Results for crystals that contain gadolinium: mean nearest-neighbour distance, effective hole mass and maximum atomic spin moment

Calculations with PBEsol, performed in the unnamed plane-wave code, provide the mean nearest-neighbour distance, effective hole mass and maximum atomic spin moment of the 9 crystals that contain gadolinium tabulated below.

```
crystal       structure  mean nearest-neighbour distance (Å)  hole mass (mₑ)  max. spin moment of an atom (μB)
KGdTe2             R-3m                                 3.19            0.29                              6.95
GdLu4Y3O12           Pm                                 2.19            0.97                              6.84
GdY3Sc4O12           Pm                                 2.11            0.98                              6.85
La3Gd3Ga2O10       Fmm2                                 2.16            1.03                              6.76
GdY3Al4O12           Pm                                 1.97            1.04                              6.86
Gd2O3             P-3m1                                 2.30            1.05                              6.76
Gd2Ti2O7          Fd-3m                                 2.02            1.32                              6.75
GdAl2GaO6            Cm                                 1.86            1.88                              6.67
GdGaO3              R3c                                 2.01            2.00                              6.86
```

The effective hole mass ranges from 0.29 mₑ for KGdTe2 to 2.00 mₑ for GdGaO3. The effective hole mass and the mean nearest-neighbour distance show a broad tendency to run in opposite directions. Crystals with a larger effective hole mass mostly have a smaller mean nearest-neighbour distance.

A counterexample is provided by Gd2O3 and GdY3Sc4O12. The former has the larger effective hole mass, 1.05 mₑ as opposed to 0.98 mₑ, but the larger mean nearest-neighbour distance, 2.30 Å as opposed to 2.11 Å. Taken as a group, the 3 crystals that contain gallium have a mean effective hole mass of 1.64 mₑ, against 0.94 mₑ for the rest of the table. Calculations of this kind do not show whether all of these crystals can be made. Some of them exist only on paper.